**Table of change in volume per atom and distance to the site's neighbours for point defects in crystals that contain germanium**

We ran r2SCAN calculations in VASP for 8 point defects in crystals that contain germanium and report their change in volume per atom and distance to the site's neighbours in the following table.

<table>
<tr><th>crystal</th><th>crystal structure</th><th>defect</th><th>change in volume (%)</th><th>mean distance to neighbours (Å)</th></tr>
<tr><td>Zn4GeSnO8</td><td>F-43m</td><td>Sb-doped, cell of 28 atoms</td><td>6.66</td><td>2.241</td></tr>
<tr><td>SiGe5N8</td><td>Pm</td><td>20% Sb</td><td>3.49</td><td>2.068</td></tr>
<tr><td>SiGeO4</td><td>Cmmm</td><td>25% N, +1% biaxial strain in the (001) plane</td><td>2.23</td><td>1.874</td></tr>
<tr><td>SiGeN2O</td><td>Cm</td><td>Sb-doped, cell of 35 atoms</td><td>2.15</td><td>2.043</td></tr>
<tr><td>Si7Ge3</td><td>Cm</td><td>Sb-doped, cell of 30 atoms</td><td>1.29</td><td>2.587</td></tr>
<tr><td>SiGe7</td><td>P3m1</td><td>Al-doped, cell of 32 atoms</td><td>0.67</td><td>2.449</td></tr>
<tr><td>Ti4AlGeC2</td><td>P-6m2</td><td>Si-doped, cell of 32 atoms</td><td>-0.39</td><td>2.894</td></tr>
<tr><td>CdGeAs2</td><td>I-42d</td><td>25% Ga</td><td>-0.73</td><td>2.496</td></tr>
</table>

In most cases, the crystal with the larger distance to the site's neighbours has the smaller change in volume per atom. Compare Sb-doped Zn4GeSnO8 and SiGeO4 with 25% N: Sb-doped Zn4GeSnO8 has a larger distance to the site's neighbours, 2.241 Å against 1.874 Å, and still its change in volume per atom of 6.66 % is larger than the 2.23 % of SiGeO4 with 25% N. The change in volume per atom ranges from -0.73 % for CdGeAs2 with 25% Ga to 6.66 % for Sb-doped Zn4GeSnO8. Averaged over the 3 crystals that contain oxygen, the change in volume per atom is 3.68 %. For the rest it is 0.87 %.